**Crystals that contain fluorine: minimum direct gaps**

The table covers 9 crystals that contain fluorine. Its columns give the minimum direct gaps, as calculated with HSE06 in Quantum ESPRESSO 7.5. All structures were first relaxed with PBE. The values were then calculated on these structures. The mean atomic mass was not computed in the calculations. It is derived from the formula.

| crystal | minimum direct gap (eV) | mean atomic mass (u) |
|---|---|---|
| H4NF (P6_3mc) | 8.04 | 6.2 |
| PH4F (P6_3mc) | 7.19 | 9.0 |
| LiF (rock salt) | 11.08 | 13.0 |
| MgF2 (fluorite) | 9.04 | 20.8 |
| NaF (rock salt) | 8.20 | 21.0 |
| CaF2 (fluorite) | 9.48 | 26.0 |
| YF3 (ReO3 type) | 9.64 | 36.5 |
| CdF2 (fluorite) | 5.34 | 50.1 |
| BaF2 (fluorite) | 8.63 | 58.4 |

In this table, the minimum direct gap and the mean atomic mass show no clear relation. The minimum direct gap ranges from 5.34 eV for CdF2 to 11.08 eV for LiF.